## Mean nearest-neighbour distance and density of crystals of space group Pnma

The mean nearest-neighbour distance and density listed here for 21 crystals of space group Pnma are calculated values (CHGNet 0.3.0, the chgnet package). Mean atomic masses come from the chemical formulas, not from the calculations.

```
crystal  mean nearest-neighbour distance (Å)  density (g/cm³)  mean atomic mass (u)
MnCuAs                                 2.463              7.4                 64.47
TiSO5                                  1.569              2.7                 22.85
GeTe                                   3.012              6.1                100.11
Cs2Se                                  3.603              4.0                114.93
MnCoP                                  2.239              7.1                 48.28
NiSi                                   2.291              5.9                 43.39
CrAs                                   2.437              6.9                 63.46
CrCoP                                  2.235              7.0                 47.30
NaZnF3                                 2.113              3.9                 29.07
ScCoSi                                 2.466              5.0                 43.99
YNi                                    2.700              6.1                 73.80
SrCO3                                  1.559              3.6                 29.53
PdB                                    2.006              9.1                 58.62
SiGe                                   2.402              3.8                 50.36
LaGaO3                                 2.093              7.0                 51.33
LaScO3                                 2.177              5.7                 46.37
TiO2                                   1.850              2.7                 26.62
CaH2                                   2.289              2.0                 14.03
TiCoSi                                 2.395              5.7                 44.96
RhGe                                   2.491              9.4                 87.77
LiNb2O5                                1.903              4.0                 34.09
```

Cs2Se has the largest mean nearest-neighbour distance in the table (3.603 Å), and SrCO3 has the smallest mean nearest-neighbour distance (1.559 Å). A higher mean atomic mass generally goes with a larger mean nearest-neighbour distance here, though not in every case. The tendency fails for PdB compared with NiSi. Its mean atomic mass is higher (58.62 u against 43.39 u), but its mean nearest-neighbour distance is smaller (2.006 Å against 2.291 Å).